Crystals that contain tantalum: density of states near the Fermi level and mean nearest-neighbour distance

This table contains calculated density of states near the Fermi level and mean nearest-neighbour distance for 6 crystals that contain tantalum. Method: rVV10. Program: VASP.

```
crystal      structure  DOS within 0.2 eV of the Fermi level (states/eV per atom)  mean nearest-neighbour distance (Å)
TaFeTe2Se2       P-6m2                                                        0.6                                 2.64
Ti2TaSi4Ge2       C222                                                        0.3                                 2.59
TaC          rock salt                                                        0.3                                 2.26
Zr2TaNbN4         Pmm2                                                        0.3                                 2.25
Hf2TaNbN4         Pmm2                                                        0.3                                 2.25
TaSi4Ge2C3        P3m1                                                        0.3                                 2.10
```

A larger mean nearest-neighbour distance mostly goes with a higher density of states near the Fermi level in this set.